## Minimum direct gap and shear modulus of crystals that contain oxygen: calculated values

The table lists the calculated minimum direct gap and shear modulus of 14 crystals that contain oxygen, obtained at the PBE level with the unnamed plane-wave code.

| crystal | structure | minimum direct gap (eV) | shear modulus (GPa) |
|---|---|---|---|
| HfAl2PbO6 | P4/mmm | 3.02 | 118 |
| Al2O3 | Fdd2 | 4.33 | 115 |
| MoTeO6 | P4mm | 1.22 | 103 |
| BaSrHf2O6 | Cmmm | 3.78 | 95 |
| NaLaHf2O6 | Cmmm | 3.27 | 93 |
| Mg2SnO4 | Pbam | 2.74 | 77 |
| YScTa2O8 | C2 | 3.96 | 61 |
| InHO2 | Pmn2_1 | 1.75 | 60 |
| GeSn3O8 | P-4m2 | 1.33 | 51 |
| AlInCu2O4 | P-3m1 | 1.22 | 47 |
| Ce2SiSnO8 | I-4m2 | 1.40 | 40 |
| Na2SiO3 | Cmc2_1 | 4.15 | 35 |
| La2SiGeO7 | Cm | 4.29 | 34 |
| LiReO4 | Fd-3m | 4.18 | 10 |

- No crystal in the table exceeded the shear modulus of HfAl2PbO6, which came to 118 GPa, and none fell below the 10 GPa of LiReO4.
- Across these crystals, the minimum direct gap and the shear modulus appeared to vary independently.
- Similar minimum direct gaps did not mean similar shear moduli: Al2O3 and La2SiGeO7 had 4.33 eV and 4.29 eV, but 115 GPa and 34 GPa.